# Computed density of states near the Fermi level and volume per atom in a set of crystals that contain calcium

Listed here are 12 crystals that contain calcium together with their density of states near the Fermi level and volume per atom. The values were computed with r2SCAN in VASP.

| crystal | structure | DOS within 0.2 eV of the Fermi level (states/eV per atom) | volume per atom (Å³) |
|---|---|---|---|
| CaCuO2 | P4/mmm | 0.173 | 11.7 |
| SrCaTa2O6 | Imm2 | 0.272 | 12.8 |
| CaGa2C2 | P2/m | 0.298 | 14.7 |
| BaCaPd4P4 | I4/mmm | 0.302 | 18.1 |
| Ca2LiGe | F-43m | 0.609 | 23.8 |
| CaSi2 | fluorite | 0.423 | 24.2 |
| CaMg3 | Fm-3m | 0.494 | 25.9 |
| SrCaN | P2/m | 0.281 | 27.0 |
| Ca2GeSn | Amm2 | 0.421 | 27.6 |
| Ca3Ga | Fm-3m | 0.678 | 30.3 |
| Ca4AlBi | P4mm | 0.668 | 33.2 |
| Ca6MgTl | R-3m | 0.679 | 34.5 |

The highest density of states near the Fermi level in the table is that of Ca6MgTl, at 0.679 states/eV per atom, and the lowest is that of CaCuO2, at 0.173 states/eV per atom. As a tendency, the crystals whose density of states near the Fermi level is higher also show a larger volume per atom. Ca2LiGe and SrCaN do not follow the tendency. The density of states near the Fermi level is 0.609 states/eV per atom for Ca2LiGe and 0.281 states/eV per atom for SrCaN, so higher for Ca2LiGe, while the volume per atom of Ca2LiGe (23.8 Å³) is smaller than that of SrCaN (27.0 Å³).